Listed here are the net spin moment per atom and work function of 14 films with (11-20) faces. All values were obtained from PBEsol calculations run in the unnamed plane-wave code.

| crystal | crystal structure | film | net moment per atom (μB) | work function (eV) |
|---|---|---|---|---|
| Co2RhRu2(11-20) | R3m | 6.5 Å | 0.6 | 4.563 |
| VTl2CS(11-20) | P-6m2 | 6.9 Å | 0.2 | 3.515 |
| FeCoNi(11-20) | P3m1 | 4.9 Å | 1.7 | 4.415 |
| TiCrCN(11-20) | R3m | 8.9 Å | 0.1 | 3.859 |
| LaCeAsN(11-20) | – | 8 Å, La at the surface | 0.2 | 2.424 |
| FeCo6(11-20) | R-3m | 4.9 Å | 1.9 | 4.451 |
| TiAlO3(11-20) | R3c | 9.9 Å | 0.2 | 3.814 |
| CoNiPd(11-20) | P3m1 | 6.5 Å | 1.0 | 4.646 |
| CoCu2Ru(11-20) | P3m1 | 5.1 Å | 0.4 | 4.500 |
| Ni4PdPt2(11-20) | R3m | 5.3 Å | 0.6 | 4.972 |
| HfVN2(11-20) | P-6m2 | 8.9 Å | 0.2 | 2.899 |
| BiFeO3(11-20) | R3c | 5.5 Å | 0.7 | 4.000 |
| Hf2CrCN2(11-20) | P3m1 | 7.9 Å | 0.2 | 3.511 |
| Co2NiPd(11-20) | R-3m | 6.4 Å | 1.1 | 4.657 |

On the whole, work function increases along with net spin moment per atom: where the net spin moment per atom is larger, the work function is usually larger too. A counterexample is given by FeCo6(11-20) and Ni4PdPt2(11-20). Although FeCo6(11-20) has the larger net spin moment per atom (1.9 μB against 0.6 μB), a smaller work function is obtained for it (4.451 eV against 4.972 eV). In terms of net spin moment per atom, FeCo6(11-20) comes out on top with 1.9 μB, and TiCrCN(11-20) at the bottom with 0.1 μB.